For 11 crystals of space group P4/mmm that contain cobalt, we compute the density of states near the Fermi level, degree of spin polarisation near the Fermi level and maximum atomic spin moment with PW91, using FLEUR MaX-R8.1, and collect the results in the table below. The crystal structures come from an earlier relaxation with PBE.

| crystal | DOS within 0.2 eV of the Fermi level (states/eV per atom) | degree of spin polarisation (%) | max. spin moment of an atom (μB) |
|---|---|---|---|
| Al3FeCo4 | 0.39 | 52.45 | 2.82 |
| Al2CoCu | 0.39 | 1.36 | 0.47 |
| Co5Si3Ge2 | 0.59 | 26.28 | 0.68 |
| CaCoO2 | 0.77 | 73.52 | 1.64 |
| TiNb3Co4 | 0.91 | 39.45 | 1.32 |
| Cd2Co6CN | 1.03 | 41.73 | 1.11 |
| FeCo3 | 1.07 | 66.89 | 2.60 |
| Fe4CoNi2Pt | 1.09 | 74.52 | 2.81 |
| MnFe4CoNi2 | 1.26 | 44.78 | 2.69 |
| MnFeCo6 | 1.46 | 18.15 | 2.57 |
| Co2NiRu3 | 1.53 | 31.24 | 1.42 |

As a rule, the table shows a larger maximum atomic spin moment for crystals whose degree of spin polarisation near the Fermi level is higher. Cd2Co6CN does not follow this trend. Its degree of spin polarisation near the Fermi level is higher than that of MnFeCo6 (41.73 % against 18.15 %), but its maximum atomic spin moment is smaller (1.11 μB against 2.57 μB). We find a further exception in CaCoO2 and MnFe4CoNi2. Although CaCoO2 has the higher degree of spin polarisation near the Fermi level (73.52 % for CaCoO2, 44.78 % for MnFe4CoNi2), its maximum atomic spin moment of 1.64 μB is smaller than the 2.69 μB of MnFe4CoNi2. With a degree of spin polarisation near the Fermi level of 73.52 % for CaCoO2 and 74.52 % for Fe4CoNi2Pt, the two crystals are almost equal in this respect, yet the maximum atomic spin moment is 1.64 μB for CaCoO2 and 2.81 μB for Fe4CoNi2Pt.